### Minimum optical phonon frequency and shear modulus across crystals that contain germanium

Here are 16 crystals that contain germanium with their minimum optical phonon frequency and shear modulus. These values come from SevenNet-0 calculations run in SevenNet 0.13.0.

| crystal | min. optical phonon at Γ (cm⁻¹) | shear modulus (GPa) |
|---|---|---|
| Sr2Ge (P6_3/mmc) | 14.18 | 4.91 |
| Ge3SnPb3C (Cm) | 20.18 | 7.17 |
| Ni6Pd2SiGe7 (Pm) | 38.16 | 27.87 |
| CoWGe (P-62m) | 40.29 | 46.19 |
| Ge3SnTe3Se (Cm) | 47.09 | 15.50 |
| Na2ZnGeO4 (C222_1) | 50.07 | 22.68 |
| Hf3CoPd2Ge3 (Amm2) | 53.17 | 37.16 |
| Pd4Si3Ge (R3) | 56.52 | 12.43 |
| Ti3Ir3Si2Ge (P-6) | 58.29 | 41.06 |
| CoNi2Ge6 (I4/mmm) | 58.94 | 18.11 |
| Ge3Sn3N8 (Cc) | 66.17 | 52.81 |
| Si5GeSn2 (P-42m) | 88.61 | 26.70 |
| Mo2Si3Ge (Amm2) | 90.21 | 52.67 |
| TiNbSi2Ge2 (C2) | 94.47 | 57.94 |
| Cd2SiGeO6 (R3) | 102.45 | 46.88 |
| ZrGe2O6 (P-31m) | 165.19 | 100.22 |

Looking down the columns, crystals with a higher shear modulus usually also show a higher minimum optical phonon frequency. Compare CoWGe with CoNi2Ge6. Although CoWGe has the higher shear modulus, 46.19 GPa against 18.11 GPa, its minimum optical phonon frequency of 40.29 cm⁻¹ is lower than that of CoNi2Ge6, 58.94 cm⁻¹.

Likewise, Ni6Pd2SiGe7 does not follow the pattern when compared with Pd4Si3Ge. Its shear modulus is higher, at 27.87 GPa against 12.43 GPa, while its minimum optical phonon frequency, at 38.16 cm⁻¹, is lower than that of Pd4Si3Ge, which is 56.52 cm⁻¹. Although CoWGe and Cd2SiGeO6 nearly match in shear modulus (46.19 GPa, 46.88 GPa), their minimum optical phonon frequency values of 40.29 cm⁻¹ and 102.45 cm⁻¹ are clearly apart. The highest minimum optical phonon frequency in the table belongs to ZrGe2O6 (165.19 cm⁻¹). The lowest belongs to Sr2Ge (14.18 cm⁻¹). The 3 crystals that contain oxygen have a mean minimum optical phonon frequency of 105.90 cm⁻¹, and the rest have a mean of 55.87 cm⁻¹.